### Effective electron mass, density, mean nearest-neighbour distance and band gap across crystals of space group Cm

Using VASP 6.6.1 with LDA, we computed the effective electron mass, density, mean nearest-neighbour distance and band gap of 12 crystals of space group Cm. The table summarizes the results.

| crystal | electron mass (mₑ) | density (g/cm³) | mean nearest-neighbour distance (Å) | band gap (eV) |
|---|---|---|---|---|
| ZnPb2SeS2 | 0.200 | 7.1 | 2.4819 | 0.542 |
| AlIn2As2P | 0.053 | 4.9 | 2.4431 | 0.657 |
| Zn5CdTe2Se3S | 0.094 | 5.6 | 2.4280 | 0.803 |
| MgCu2SiSe3S | 0.146 | 4.6 | 2.2615 | 1.062 |
| Cs2Cd2Sb2SeS5 | 0.292 | 4.8 | 2.6738 | 1.076 |
| ScAlN2 | 0.544 | 3.7 | 1.9799 | 1.175 |
| Mg4TeSe3 | 0.189 | 3.5 | 2.5736 | 1.935 |
| Mg6Te3SeS2 | 0.202 | 3.4 | 2.5346 | 1.999 |
| LaYSc2O6 | 1.335 | 5.4 | 2.0853 | 3.171 |
| LaYO3 | 1.082 | 6.3 | 2.2558 | 3.210 |
| La3YO6 | 1.174 | 6.7 | 2.3098 | 3.783 |
| Sc2AlGaO6 | 0.561 | 4.6 | 1.8974 | 4.026 |

Of all entries, LaYSc2O6 has the largest effective electron mass, at 1.335 mₑ, and AlIn2As2P the smallest, at 0.053 mₑ. Broadly, a larger effective electron mass goes with a larger band gap in this set.

Despite an effective electron mass of 1.335 mₑ, larger than the 0.561 mₑ of Sc2AlGaO6, LaYSc2O6 has a band gap of 3.171 eV, which is smaller than the 4.026 eV of Sc2AlGaO6. Compare ZnPb2SeS2 and Mg6Te3SeS2. Their effective electron masses are close, 0.200 mₑ and 0.202 mₑ, yet their band gaps are 0.542 eV and 1.999 eV. Averaged over the 3 entries that contain yttrium, the effective electron mass is 1.197 mₑ. For the rest it is 0.253 mₑ.